**Summary of maximum shift of a host atom and density of states near the Fermi level across point defects in crystals that contain hafnium**

The table lists maximum shift of a host atom and density of states near the Fermi level for 10 point defects in crystals that contain hafnium, calculated with PBE in VASP 6.6.1.

| crystal | crystal structure | defect | max. shift of a host atom (Å) | DOS within 0.4 eV of the Fermi level (states/eV per atom) |
|---|---|---|---|---|
| HfNbCN | P3m1 | Nb vacancy, cell of 35 atoms | 0.128 | 0.2 |
| ZrHf5N6 | P-3m1 | Hf vacancy (site 2 of 3), cell of 35 atoms | 0.080 | 0.3 |
| Hf3TiN4 | Pm-3m | Hf vacancy, cell of 31 atoms | 0.096 | 0.4 |
| Hf3N2 | R-3m | Hf interstitial, cell of 36 atoms | 0.317 | 0.4 |
| HfN | NiAs type | O interstitial, −3% biaxial strain in the (0001) plane, cell of 37 atoms | 0.261 | 0.3 |
| Hf2S | P6_3/mmc | S vacancy, cell of 23 atoms | 0.083 | 0.5 |
| Hf4TiN5 | R-3m | N vacancy (site 2 of 3), cell of 29 atoms | 0.051 | 0.4 |
| Hf2CN | R-3m | C-on-N antisite, cell of 28 atoms | 0.017 | 0.2 |
| HfTaC2 | P-6m2 | C vacancy (next to 2 Hf and 3 Ta), cell of 31 atoms | 0.060 | 0.3 |
| Zr2Hf3N5 | R-3m | N vacancy (next to 6 Hf), cell of 29 atoms | 0.057 | 0.3 |

The density of states near the Fermi level and the maximum shift of a host atom show no clear relation in this table. The maximum shift of a host atom spans 0.017 Å (the C-on-N antisite in Hf2CN) to 0.317 Å (the Hf interstitial in Hf3N2).